For 7 crystals that contain selenium, minimum direct gap and formation energy as calculated with rVV10 using VASP. Mean atomic mass comes from the formula alone.

```json
[
  {"crystal": "H6SeC8", "structure": "P2_1", "mean atomic mass (u)": 12, "minimum direct gap (eV)": 2.29, "formation energy (eV/atom)": -0.031},
  {"crystal": "Se2C", "structure": "rutile", "mean atomic mass (u)": 57, "minimum direct gap (eV)": 1.97, "formation energy (eV/atom)": 0.696},
  {"crystal": "Zr3TiSe3S5", "structure": "P3m1", "mean atomic mass (u)": 60, "minimum direct gap (eV)": 0.30, "formation energy (eV/atom)": -1.473},
  {"crystal": "Zr3HfSe12", "structure": "Cm", "mean atomic mass (u)": 87, "minimum direct gap (eV)": 0.42, "formation energy (eV/atom)": -1.005},
  {"crystal": "Ge2TeSe", "structure": "Pmc2_1", "mean atomic mass (u)": 88, "minimum direct gap (eV)": 0.54, "formation energy (eV/atom)": -0.153},
  {"crystal": "WMo3Te6Se2", "structure": "Imm2", "mean atomic mass (u)": 116, "minimum direct gap (eV)": 0.73, "formation energy (eV/atom)": -0.209},
  {"crystal": "SnPb3Te2Se2", "structure": "Pm", "mean atomic mass (u)": 144, "minimum direct gap (eV)": 0.31, "formation energy (eV/atom)": -0.443}
]
```

Where formation energy is higher, minimum direct gap is mostly larger as well. Against the trend, Se2C has a higher formation energy than H6SeC8, 0.696 eV/atom against −0.031 eV/atom, while its minimum direct gap of 1.97 eV is smaller than the 2.29 eV of H6SeC8. Formation energy is highest for Se2C (0.696 eV/atom) and lowest for Zr3TiSe3S5 (−1.473 eV/atom).